The Fermi velocity, mean nearest-neighbour distance and density in the following table are calculated values. They were obtained with LDA in CP2K 2026.2 for 8 crystals of space group P4/mmm. The mean atomic mass in the table is not a result of the calculations. It follows directly from the chemical formula.

| crystal | mean Fermi velocity (×10⁵ m/s) | mean atomic mass (u) | mean nearest-neighbour distance (Å) | density (g/cm³) |
|---|---|---|---|---|
| InBi | 10.0 | 161.90 | 3.41 | 9.575 |
| MgPbBi2 | 9.8 | 162.37 | 3.26 | 9.714 |
| ZnPbBi2 | 10.4 | 172.63 | 3.18 | 10.946 |
| In2SbP | 7.8 | 95.59 | 2.86 | 6.699 |
| Cd2TeS | 5.4 | 96.12 | 2.85 | 6.860 |
| HgPbSeS | 6.6 | 129.71 | 2.84 | 9.213 |
| Ga2SbP | 8.4 | 73.05 | 2.69 | 6.149 |
| Al2SbP | 6.3 | 51.67 | 2.68 | 4.429 |

If you compare the Fermi velocity and the density column, you will see that a higher Fermi velocity mostly goes with a higher density. One exception is Ga2SbP, whose Fermi velocity of 8.4 ×10⁵ m/s is higher than the 5.4 ×10⁵ m/s of Cd2TeS, whilst its density, 6.149 g/cm³, is lower than 6.860 g/cm³.